The following table contains calculated values of the band gap and effective electron mass for 6 crystals that contain mercury. The calculations were carried out in SIESTA 5.4.2 with PBE. The geometries were taken from an earlier relaxation with LDA.

```
crystal      structure  band gap (eV)  electron mass (mₑ)
HgPbS2             R3m          0.998                0.24
Zn5CdHg2S8          Pm          1.352                0.15
Zn5Hg3S8            Pm          1.117                0.13
Zn5CdHg2Se8         Pm          0.674                0.08
Zn5CdHg2Te8         Pm          0.828                0.07
Zn2CdHg2Te5         Cm          0.574                0.05
```

For most entries, a larger band gap is accompanied by a larger effective electron mass. An exception is found in Zn5CdHg2S8 and HgPbS2: Zn5CdHg2S8 has the larger band gap of the two (1.352 eV against 0.998 eV), yet its effective electron mass is smaller than that of HgPbS2 (0.15 mₑ against 0.24 mₑ).

The 3 crystals that contain sulfur have a mean band gap of 1.156 eV, the others one of 0.692 eV. Along Zn5CdHg2S8 1.352 eV, Zn5CdHg2Se8 0.674 eV, Zn5CdHg2Te8 0.828 eV, where only one element moves down its group, the band gap does not follow a single direction. Of the crystals listed, Zn5CdHg2S8 has the largest band gap, at 1.352 eV, and Zn2CdHg2Te5 the smallest, at 0.574 eV.